The table below lists 7 films that contain aluminium with their minimum direct gap and electron affinity, all calculated with PBE0@PBE in GPAW. Before these calculations, all structures were relaxed with PBE.

| crystal | crystal structure | film | minimum direct gap (eV) | electron affinity (eV) |
|---|---|---|---|---|
| Al3BP4(010) | Cm | 9.3 Å | 3.0 | 3.39 |
| AlIn2AsP2(11-20) | P3m1 | 8.3 Å | 2.7 | 3.39 |
| AlP(10-10) | wurtzite | 13.5 Å | 3.4 | 3.33 |
| AlB2P3(110) | Cmc2_1 | 10.3 Å | 3.0 | 3.51 |
| Al2SbAs(11-20) | R3m | 8.5 Å | 2.6 | 3.60 |
| HfAlN2F(11-20) | P-6m2 | 8.3 Å | 2.4 | 2.72 |
| Al2SeS(100) | Pmn2_1 | 7.5 Å | 3.1 | 3.77 |

Looking at the electron affinity, Al2SeS(100) comes out on top with 3.77 eV, and HfAlN2F(11-20) comes last with 2.72 eV. Comparing the minimum direct gap with the electron affinity across the table shows no clear pattern.